**Substitution energy, maximum gap near the Fermi level and distance to the site's neighbours computed for tin-doped crystals**

For 17 tin-doped crystals, the table reports substitution energy, maximum gap near the Fermi level and distance to the site's neighbours as obtained from calculations with PBEsol. These calculations were carried out in VASP.

<table>
<tr><th>crystal</th><th>crystal structure</th><th>defect</th><th>substitution energy (eV)</th><th>max. gap near the Fermi level (eV)</th><th>mean distance to neighbours (Å)</th></tr>
<tr><td>Si7Ge</td><td>Pmm2</td><td>Sn-doped, cell of 32 atoms</td><td>0.486</td><td>0.336</td><td>2.5379</td></tr>
<tr><td>GaAlP2</td><td>R3m</td><td>Sn-doped, +4.5% biaxial strain in the (0001) plane, cell of 28 atoms</td><td>2.327</td><td>0.349</td><td>2.6247</td></tr>
<tr><td>InAlSb2</td><td>P-4m2</td><td>Sn-doped, cell of 32 atoms</td><td>0.763</td><td>0.394</td><td>2.7074</td></tr>
<tr><td>Al3Sb2As</td><td>P3m1</td><td>Sn-doped, cell of 24 atoms</td><td>0.989</td><td>0.410</td><td>2.7635</td></tr>
<tr><td>Ga3InN4</td><td>P3m1</td><td>Sn-doped, cell of 32 atoms</td><td>1.998</td><td>0.470</td><td>2.0770</td></tr>
<tr><td>Zn2GaCuS4</td><td>I-42m</td><td>Sn-doped, cell of 32 atoms</td><td>1.796</td><td>0.564</td><td>2.5551</td></tr>
<tr><td>Sb2S3</td><td>–</td><td>Sn-doped, sheet, cell of 30 atoms</td><td>0.167</td><td>0.790</td><td>2.5380</td></tr>
<tr><td>Sc2InN3</td><td>Amm2</td><td>Sn-doped, cell of 24 atoms</td><td>0.697</td><td>0.829</td><td>2.1635</td></tr>
<tr><td>MgIn2S4</td><td>I4_1/amd</td><td>Sn-doped, cell of 28 atoms</td><td>0.841</td><td>0.915</td><td>2.6719</td></tr>
<tr><td>InAlN2</td><td>I-42d</td><td>Sn-doped, +1.2% biaxial strain in the (001) plane, cell of 32 atoms</td><td>0.912</td><td>1.168</td><td>2.1358</td></tr>
<tr><td>TaCu2AgSe4</td><td>P-42m</td><td>Sn-doped, cell of 32 atoms</td><td>3.476</td><td>1.192</td><td>2.5829</td></tr>
<tr><td>Al2AsP</td><td>R3m</td><td>Sn-doped, cell of 28 atoms</td><td>1.796</td><td>1.290</td><td>2.5932</td></tr>
<tr><td>Si2CN4</td><td>Aea2</td><td>Sn-doped, cell of 28 atoms</td><td>3.804</td><td>1.917</td><td>1.8802</td></tr>
<tr><td>TaVO5</td><td>P4/nmm</td><td>Sn-doped, cell of 28 atoms</td><td>5.524</td><td>2.072</td><td>1.9281</td></tr>
<tr><td>HfTi3O8</td><td>P2</td><td>Sn-doped, cell of 24 atoms</td><td>4.223</td><td>2.768</td><td>2.0730</td></tr>
<tr><td>GaAl3N4</td><td>P-42m</td><td>Sn-doped, −3% biaxial strain in the (001) plane, cell of 32 atoms</td><td>3.544</td><td>2.966</td><td>2.0462</td></tr>
<tr><td>AlGaO3</td><td>R-3</td><td>Sn-doped, cell of 40 atoms</td><td>3.227</td><td>3.253</td><td>2.1722</td></tr>
</table>

Across the table, the substitution energy is highest for Sn-doped TaVO5 and lowest for Sn-doped Sb2S3. The two values are 5.524 eV and 0.167 eV. In most cases, a larger maximum gap near the Fermi level goes with a higher substitution energy. The trend does not hold for Sn-doped Sc2InN3 relative to Sn-doped GaAlP2. The maximum gap near the Fermi level is larger for Sn-doped Sc2InN3 (0.829 eV) than for Sn-doped GaAlP2 (0.349 eV). The substitution energy of Sn-doped Sc2InN3 (0.697 eV) is nonetheless lower than that of Sn-doped GaAlP2 (2.327 eV).

Only neutral defects are treated. The reference for the exchanged atoms is the pure elements.